Worked example: minimum direct gaps of crystals with the zinc-blende structure

Below you will find 12 crystals with the zinc-blende structure, together with their minimum direct gaps. These numbers were calculated using Quantum ESPRESSO 7.5 and LDA. A separate method, PBEsol, was used to relax the crystal structures before these calculations were run. The mean atomic mass in the table is not a result of the calculations. It follows directly from the chemical formula.

```
crystal	minimum direct gap (eV)	mean atomic mass (u)
ScN	2.3	29.5
CuBr	0.4	71.7
AlN	4.1	20.5
SnC	0.8	65.4
GaN	1.8	41.9
SiSn	0.5	73.4
MgS	3.2	28.2
GeC	3.5	42.3
CuI	1.1	95.2
AlP	3.0	29.0
CdS	0.8	72.2
BN	8.7	12.4
```

The largest minimum direct gap in this table is that of BN, 8.7 eV, while the smallest is that of CuBr, 0.4 eV. The minimum direct gap and the mean atomic mass tend to move in opposite directions in this table, although not without exception. Compared with CuBr, CuI has the larger minimum direct gap (1.1 eV against 0.4 eV), yet its mean atomic mass of 95.2 u is higher than the 71.7 u of CuBr. We see this again for GeC and ScN. Here GeC has the larger minimum direct gap, 3.5 eV compared with 2.3 eV for ScN. Even so, its mean atomic mass is higher, at 42.3 u as opposed to 29.5 u. If we pick out the 4 crystals that contain nitrogen, their average minimum direct gap is 4.2 eV. For the others, it is 1.7 eV.